6 sheets that contain tungsten were calculated with r2SCAN+rVV10 in VASP 6.6.1. The table gives their energy above the bulk, density of states near the Fermi level, band gap and work function.

```
crystal   energy above the bulk (J/m²)  DOS within 0.2 eV of the Fermi level (states/eV per atom)  band gap (eV)  work function (eV)
ReWTeS3                           0.39                                                      0.418            0.0                3.99
NbWSe2S2                          0.41                                                      0.382            0.0                5.73
TaW3S8                            0.41                                                      0.262            0.0                5.88
NbWS4                             0.40                                                      0.392            0.0                6.08
TaWSeS3                           0.39                                                      0.416            0.0                5.98
NbWMoS6                           0.42                                                      0.322            0.0                6.04
```

Mean energy above the bulk: 0.41 J/m² for the 3 entries that contain niobium, 0.40 J/m² for the rest. Crystals with a higher density of states near the Fermi level mostly have a lower energy above the bulk. The trend breaks for NbWMoS6 and TaW3S8. Although the density of states near the Fermi level of NbWMoS6 is higher, at 0.322 states/eV per atom against 0.262 states/eV per atom, its energy above the bulk of 0.42 J/m² is higher than the 0.41 J/m² of TaW3S8.